## Table of shear modulus, Poisson's ratio, Debye temperature and volume per atom for crystals of three elements

For 13 crystals of three elements I ran CHGNet 0.3.0 calculations in the chgnet package to get the shear modulus, Poisson's ratio, Debye temperature and volume per atom. The values are in the table.

```
crystal	structure	shear modulus (GPa)	Poisson's ratio	elastic Debye temperature (K)	volume per atom (Å³)
SiGe3C4	P-43m	35.6	0.4424	390.1	11.73
ZnGeP2	I-42d	9.0	0.4259	184.3	20.52
NdRh3B	Pm-3m	26.7	0.4170	222.0	15.51
Ga4Sb3As	P-43m	6.7	0.4104	124.3	28.27
Al2BAs3	P3m1	12.2	0.4098	216.3	19.85
Ta3VO8	P2/m	34.6	0.3865	300.2	12.20
ZnCoO2	Cm	24.3	0.3849	312.9	12.36
Hf4CN3	Pm-3m	65.5	0.3829	325.6	11.88
Hf2CN	P4/mmm	75.6	0.3789	351.1	12.09
TiVO4	Pmmm	55.2	0.3639	549.5	10.52
ZrGeO4	P2/c	52.1	0.3519	465.0	12.71
HfNiO3	R-3	52.6	0.3290	373.8	11.52
AlFeO3	R3c	73.9	0.2936	632.0	9.61
```

I see a tendency for the shear modulus to be lower where the volume per atom is larger. One exception is Hf2CN: its volume per atom is larger than that of TiVO4 (12.09 Å³ against 10.52 Å³), yet its shear modulus is higher (75.6 GPa against 55.2 GPa). There is one more case of this kind. Although the volume per atom of Hf4CN3 (11.88 Å³) is larger than that of HfNiO3 (11.52 Å³), the shear modulus of Hf4CN3 is higher, 65.5 GPa compared with 52.6 GPa for HfNiO3. The volume per atom hardly separates SiGe3C4 from Hf4CN3 (11.73 Å³ against 11.88 Å³), while the shear modulus does: 35.6 GPa against 65.5 GPa. I get the lowest shear modulus for Ga4Sb3As (6.7 GPa) and the highest shear modulus for Hf2CN (75.6 GPa). Taking only the 3 crystals that contain hafnium, I get a mean shear modulus of 64.6 GPa. The others give 33.0 GPa.